**Films that contain silicon: ionisation energy, band gap and electron affinity**

We calculated the ionisation energy, band gap and electron affinity of 15 films that contain silicon with PBE+D3(BJ). The calculations were run in VASP. The results are in the table. The crystal structures were relaxed with PBEsol before these calculations.

| crystal | crystal structure | film | ionisation energy (eV) | band gap (eV) | electron affinity (eV) |
|---|---|---|---|---|---|
| Si2GeN4(010) | P2_1/m | 4.4 Å | 5.89 | 0.724 | 5.162 |
| SiO2(0001) | P3_221 | 9.1 Å | 8.35 | 3.750 | 4.603 |
| Al2SiGeO7(010) | Cm | 7.9 Å | 7.38 | 2.906 | 4.473 |
| Si3SnC4(11-20) | P3m1 | 8.0 Å | 5.02 | 0.552 | 4.463 |
| Si2GeC(100) | Pmn2_1 | 8.5 Å | 4.77 | 0.338 | 4.431 |
| Si15P2N18(0001) | – | 7 Å, P at the surface | 5.78 | 1.480 | 4.299 |
| SiGeAs2O(010) | Cc | 12.7 Å | 5.16 | 0.870 | 4.294 |
| SnGeSiC(11-20) | P3m1 | 7.4 Å | 4.53 | 0.288 | 4.245 |
| Si15As2N18(0001) | – | 7 Å, As at the surface | 5.31 | 1.148 | 4.166 |
| SiGeN2O(100) | P2_1 | 9.6 Å | 6.77 | 2.823 | 3.945 |
| Si3N4(0001) | P6_3/m | 7.3 Å | 5.78 | 1.882 | 3.903 |
| SiGeSn(001) | C2/m | 10.6 Å, H-capped | 4.67 | 0.834 | 3.833 |
| SiGe2Sn(11-20) | R3m | 8.2 Å, H-capped | 4.53 | 1.043 | 3.485 |
| LaSi(010) | Pnma | 4.0 Å | 2.60 | 0.276 | 2.324 |
| SiC(10-10) | P6_3mc | 8.0 Å, H-capped | 5.03 | 2.752 | 2.280 |

Of all the crystals, SiO2(0001) has the largest band gap (3.750 eV). LaSi(010) has the smallest band gap (0.276 eV). Crystals with a larger band gap mostly have a higher ionisation energy as well. This is a trend, not a strict rule. SiC(10-10) does not fit the trend when compared with Si2GeN4(010). It has the larger band gap of the two (2.752 eV and 0.724 eV). However, its ionisation energy is lower (5.03 eV and 5.89 eV). Taking only the 4 crystals that contain oxygen, the mean band gap is 2.587 eV. Taking all the others, it is 1.029 eV.